**Computed minimum optical phonon frequency, mean nearest-neighbour distance and density for crystals that contain gallium**

The minimum optical phonon frequency, mean nearest-neighbour distance and density of 14 crystals that contain gallium were computed with PBE in the unnamed code. The table collects the results.

```
crystal     structure  min. optical phonon at Γ (cm⁻¹)  mean nearest-neighbour distance (Å)  density (g/cm³)
YGaO3             R32                              122                                2.088             5.53
Lu2Ga8Cu       P4/mmm                               57                                2.759             8.02
ScAlGaN3         C2/c                              130                                2.083             5.09
Ga3Sb2N          Imm2                               50                                2.234             5.73
GaHg2PtPb2       R-3m                               27                                2.924            11.34
GaInTe2          I222                              −53                                2.910             5.84
Ga3Sb2As         Imm2                               55                                2.562             5.25
GaInP2          P-4m2                               81                                2.449             4.35
Ga3InSb4          R3m                               30                                2.709             5.32
Ga2InCuO4       P-6m2                               48                                1.998             6.45
Sc3GaO6           R-3                              159                                2.049             4.17
GaIn5Pt3        I-4m2                               46                                2.756            10.33
Al2GaInN4        P3m1                               84                                1.947             5.01
GaAlN2             Cm                              152                                1.919             4.62
```

Crystals with a higher minimum optical phonon frequency mostly have a lower density. The tendency does not hold for Lu2Ga8Cu and Ga3InSb4. Although the minimum optical phonon frequency of Lu2Ga8Cu is higher (57 cm⁻¹ against 30 cm⁻¹), its density is higher (8.02 g/cm³ against 5.32 g/cm³).

A second deviation occurs for ScAlGaN3 and GaInP2. Although the minimum optical phonon frequency of ScAlGaN3 is higher (130 cm⁻¹ against 81 cm⁻¹), its density is higher (5.09 g/cm³ against 4.35 g/cm³). At 159 cm⁻¹, the minimum optical phonon frequency of Sc3GaO6 is the highest in the set. The minimum optical phonon frequency of GaInTe2 is the lowest, at −53 cm⁻¹. With PBE, calculated volumes are usually slightly too large, which makes the densities slightly too low. In the table, imaginary phonon frequencies are given with a negative sign. Any structure with such a frequency is unstable in this form.